**Calculated net spin moment per atom, density of states near the Fermi level and band gap of crystals of two elements**

The following data cover 6 crystals of two elements. Their net spin moment per atom, density of states near the Fermi level and band gap were calculated with r2SCAN, using GPAW 26.7.0. The structures used had previously been relaxed with rev-vdW-DF2.

```
crystal,structure,net moment per atom (μB),DOS within 0.2 eV of the Fermi level (states/eV per atom),band gap (eV)
ReTe2,CdI2 type,0.498,0.6,0.00
MnTe2,P6_3/mmc,1.008,0.3,0.00
MnTe2,CdI2 type,1.040,0.4,0.00
FeCl2,R-3m,1.333,0.7,0.00
FeCl2,CdI2 type,1.333,0.7,0.00
FeBr2,CdI2 type,1.333,0.8,0.00
```

On the whole, a larger net spin moment per atom goes with a higher density of states near the Fermi level. Compare MnTe2 (P6_3/mmc) with ReTe2: the net spin moment per atom is 1.008 μB for MnTe2 (P6_3/mmc) and 0.498 μB for ReTe2, so larger for MnTe2 (P6_3/mmc), whereas the density of states near the Fermi level of MnTe2 (P6_3/mmc), 0.3 states/eV per atom, is lower than that of ReTe2, 0.6 states/eV per atom. The mean net spin moment per atom is 0.849 μB for the 3 crystals that contain tellurium and 1.333 μB for the remainder.